## The formation energy, maximum zone-centre phonon frequency without LO shift and lattice parameter a of crystals of space group Pmmm that contain silicon

Using the unnamed code and the PBE method, we computed the formation energy, maximum zone-centre phonon frequency without LO shift and lattice parameter a for 14 crystals of space group Pmmm that contain silicon, and the table gathers them in one place.

| crystal | formation energy (eV/atom) | max. phonon at Γ, no LO shift (cm⁻¹) | a (Å) |
|---|---|---|---|
| ZrHfSi2O8 | -2.705 | 904.41 | 2.98 |
| HfSiGe2O8 | -2.149 | 874.51 | 2.93 |
| SiGe2PbO8 | -1.421 | 829.36 | 2.96 |
| HfTi2NbSi4 | -0.455 | 373.00 | 3.67 |
| HfTi2TaSi4 | -0.423 | 368.59 | 3.67 |
| HfTi2VSi4 | -0.421 | 378.75 | 3.61 |
| TiVSi2 | -0.414 | 426.74 | 3.44 |
| Ti3VSi2Ge2 | -0.401 | 355.42 | 3.59 |
| Zr2NbVSi4 | -0.386 | 370.80 | 3.69 |
| HfTi2MoSi4 | -0.384 | 367.53 | 3.61 |
| HfVSi2 | -0.307 | 381.73 | 3.59 |
| NbCoSi2 | -0.284 | 405.86 | 3.51 |
| TaCoSi2 | -0.214 | 404.65 | 3.53 |
| HfWSiC | 0.369 | 480.10 | 3.34 |

As a rule of thumb, the lattice parameter a runs against the maximum zone-centre phonon frequency without LO shift here. A crystal whose maximum zone-centre phonon frequency without LO shift is higher mostly has a lattice parameter a that is smaller. One exception is HfTi2NbSi4. Its maximum zone-centre phonon frequency without LO shift of 373.00 cm⁻¹ is higher than the 355.42 cm⁻¹ of Ti3VSi2Ge2, but its lattice parameter a, at 3.67 Å, is larger than that of Ti3VSi2Ge2, at 3.59 Å. If we separate the 3 crystals that contain oxygen from the rest, the mean lattice parameter a comes to 2.96 Å for that group and 3.57 Å for the others.